This table contains 11 crystals of space group Fm-3m with their formation energy and volume per atom, calculated with PET-OMat-S in UPET 0.3.1.

\begin{tabular}{lrr}
\hline
crystal & formation energy (eV/atom) & volume per atom (Å³) \\
\hline
Cs2KScCl6 & -2.27 & 33.94 \\
K2LiScCl6 & -2.19 & 25.89 \\
Cs3SbBr6 & -1.47 & 48.45 \\
Li6Br3N & -1.14 & 18.23 \\
LiTl2SbI6 & -0.69 & 41.73 \\
Sc6Cr2CN & -0.33 & 17.97 \\
MgMn6InC2 & -0.06 & 11.95 \\
Co7Pt & 0.00 & 11.61 \\
TaNb3 & 0.00 & 18.29 \\
AlMo3 & 0.01 & 15.51 \\
Cu3Sn & 0.06 & 14.54 \\
\hline
\end{tabular}

The largest volume per atom in the table is that of Cs3SbBr6 (48.45 Å³), the smallest that of Co7Pt (11.61 Å³). In most cases, the higher the formation energy, the smaller the volume per atom. The tendency does not hold for Cs3SbBr6 compared with Cs2KScCl6. Although Cs3SbBr6 has the higher formation energy (-1.47 eV/atom, against -2.27 eV/atom for Cs2KScCl6), its volume per atom of 48.45 Å³ is larger than the 33.94 Å³ of Cs2KScCl6. Another case: LiTl2SbI6 has a higher formation energy than K2LiScCl6 (-0.69 eV/atom vs. -2.19 eV/atom), while the volume per atom of LiTl2SbI6 (41.73 Å³) is larger than that of K2LiScCl6 (25.89 Å³).